Table of volume per atom and density for crystals that contain oxygen

For 11 crystals that contain oxygen, I calculated the volume per atom and density with PBE as implemented in VASP. The results are collected in the following table. The column with the mean atomic mass is determined by the formula of each crystal rather than by the calculations.

```
crystal    structure  volume per atom (Å³)  mean atomic mass (u)  density (g/cm³)
Be3Se2O         P31m                  22.7                  33.5              2.5
CdBi3O         Pm-3m                  25.1                 151.1             10.0
BiO              R3m                  18.3                 112.5             10.2
GaBiO4        P4/mmm                  11.4                  57.1              8.3
SnBi2O          R-3m                  24.3                 138.2              9.4
GaO4           Pm-3m                  11.9                  26.7              3.7
Li3ZrO        P4/nmm                  15.7                  25.6              2.7
GaO      zinc blende                  14.4                  42.9              4.9
ZnBe2O3        P-6m2                  11.6                  21.9              3.1
Ga2Ge3O         P4mm                  18.1                  62.2              5.7
Zn3SnO3       P6/mmm                  16.7                  51.8              5.2
```

I obtain the highest density for BiO, with 10.2 g/cm³, and the lowest for Be3Se2O, with 2.5 g/cm³. As a rule, though with some exceptions, I find a higher density for crystals whose mean atomic mass is higher. For Be3Se2O and ZnBe2O3, the trend is reversed: Be3Se2O has the higher mean atomic mass of the two (33.5 u and 21.9 u), but the density of Be3Se2O (2.5 g/cm³) is lower than that of ZnBe2O3 (3.1 g/cm³). Even with heavier atoms, Be3Se2O is less dense than ZnBe2O3. The reason is the volume per atom, which is 22.7 Å³ for Be3Se2O and 11.6 Å³ for ZnBe2O3. I find a mean density of 9.5 g/cm³ for the 4 crystals that contain bismuth, and 4.0 g/cm³ for the rest.